Outward shift of the neighbours and maximum gap near the Fermi level across point defects in crystals that contain caesium

What the table holds is the outward shift of the neighbours and maximum gap near the Fermi level of 8 point defects in crystals that contain caesium, and every value comes from a PBEsol calculation run in Quantum ESPRESSO 7.5.

```
crystal	crystal structure	defect	mean outward shift of neighbours (Å)	max. gap near the Fermi level (eV)
CsAuCl3	I4/mmm	Au vacancy (2-fold site), cell of 29 atoms	0.44	1.23
CsRbH2	Cmmm	Rb vacancy, +1.2% biaxial strain in the (110) plane, cell of 31 atoms	0.16	2.40
CsRbO	half-Heusler	Rb vacancy, −0.5% biaxial strain in the (001) plane, cell of 23 atoms	0.15	1.64
Cs2BrCl	P4/mmm	Cl vacancy, +1.2% biaxial strain in the (001) plane, cell of 31 atoms	0.04	3.74
CsRbNaScF6	F-43m	Cs-on-Rb antisite, cell of 40 atoms	0.04	7.12
CsKH2F4	I422	K-on-Cs antisite, −1.5% biaxial strain in the (001) plane, cell of 32 atoms	-0.15	6.54
CsHF2	I4/mcm	H vacancy, cell of 31 atoms	-0.16	4.72
CsP2H5O8	P-1	O vacancy (site 8 of 8), cell of 31 atoms	-0.71	5.80
```

On the whole, outward shift of the neighbours and maximum gap near the Fermi level pull in opposite directions, in the sense that crystals whose outward shift of the neighbours is larger mostly have a smaller maximum gap near the Fermi level. One exception is the Cs-on-Rb antisite in CsRbNaScF6 against the H vacancy in CsHF2: the Cs-on-Rb antisite in CsRbNaScF6 has the larger outward shift of the neighbours (0.04 Å against −0.16 Å), yet its maximum gap near the Fermi level is larger, 7.12 eV against 4.72 eV.

Nothing in the table has a maximum gap near the Fermi level above that of the Cs-on-Rb antisite in CsRbNaScF6, 7.12 eV, or below that of the Au vacancy in CsAuCl3, 1.23 eV. On average, the 3 crystals that contain fluorine come to a maximum gap near the Fermi level of 6.13 eV, while the remaining crystals average 2.96 eV.